# Films with (100) faces and their minimum direct gap and ionisation energy

Here we have 10 films with (100) faces, and for each of them the minimum direct gap and ionisation energy as calculated with revTPSS. The calculations were run in VASP. The crystal structures were relaxed beforehand with PBE.

```
crystal	crystal structure	film	minimum direct gap (eV)	ionisation energy (eV)
Al3As2N(100)	I-4m2	9.4 Å	0.53	4.7
NaBiS2(100)	Fdd2	8.1 Å	2.05	4.9
Al2SbAs(100)	P-4m2	19.1 Å	1.16	5.0
GeSe2(100)	Fdd2	6.9 Å	1.33	5.4
GaInP2(100)	Pmn2_1	8.1 Å	1.87	5.5
Cd3TeSeS(100)	Imm2	8.9 Å	1.32	5.5
CsAuBr3(100)	I4/mmm	4.0 Å	0.53	5.6
ZrO2(100)	P4_2/nmc	16.3 Å	3.57	5.6
BaSrZrHfO6(100)	I-4	11.7 Å	3.82	5.8
TiSiO4(100)	Cmmm	9.5 Å	0.76	7.5
```

The minimum direct gap and the ionisation energy do not appear to be connected in any evident way here. Among the crystals, 3 contain oxygen. Their mean ionisation energy is 6.3 eV, whereas that of the others is 5.2 eV.